This table holds minimum optical phonon frequency, maximum zone-centre phonon frequency without LO shift, formation energy and mean nearest-neighbour distance of 17 crystals that contain cobalt, all worked out by calculation in VASP 6.6.1 with PBEsol.

| crystal | min. optical phonon at Γ (cm⁻¹) | max. phonon at Γ, no LO shift (cm⁻¹) | formation energy (eV/atom) | mean nearest-neighbour distance (Å) |
|---|---|---|---|---|
| AlCoO3 (R-3) | 308 | 722 | −2.079 | 1.863 |
| CdCo3O4 (Pm-3m) | −131 | 564 | −0.516 | 2.176 |
| FeCoO2 (P4/mmm) | −146 | 433 | −0.753 | 2.094 |
| Al4CoPt (P4/mmm) | 110 | 412 | −0.527 | 2.475 |
| Co3IrSi3Ge (R3) | 138 | 409 | −0.585 | 2.344 |
| Co3PtSi4 (R3) | 121 | 406 | −0.623 | 2.342 |
| CoNiRu2Si4 (Cmmm) | 89 | 366 | −0.498 | 2.464 |
| Ta2Co (I4/mcm) | 100 | 332 | −0.267 | 2.543 |
| TiAlCoCu (P4mm) | 148 | 321 | −0.373 | 2.495 |
| ZnCo2C (Heusler) | −324 | 318 | 0.860 | 2.303 |
| MnFe2Co (P4mm) | 204 | 305 | 0.030 | 2.407 |
| Co3Pd (Imm2) | 135 | 305 | 0.082 | 2.482 |
| FeCoNi2 (P4mm) | 134 | 287 | −0.007 | 2.438 |
| CoMo (Pmma) | 95 | 264 | −0.010 | 2.561 |
| Co2NiPd (Pmmm) | 128 | 261 | 0.063 | 2.415 |
| CoCuSbAs (P3m1) | 107 | 259 | −0.111 | 2.440 |
| CoNiIrW (Pmmm) | 76 | 246 | −0.124 | 2.572 |

The formation energy and the minimum optical phonon frequency appear unrelated across this table. AlCoO3 has the highest minimum optical phonon frequency in the table, at 308 cm⁻¹, and ZnCo2C the lowest, at −324 cm⁻¹. Among the crystals, the 3 that contain aluminium average 189 cm⁻¹ in minimum optical phonon frequency. The others average 52 cm⁻¹.

Any negative value among the phonon frequencies marks an imaginary mode, and so an unstable structure in this form.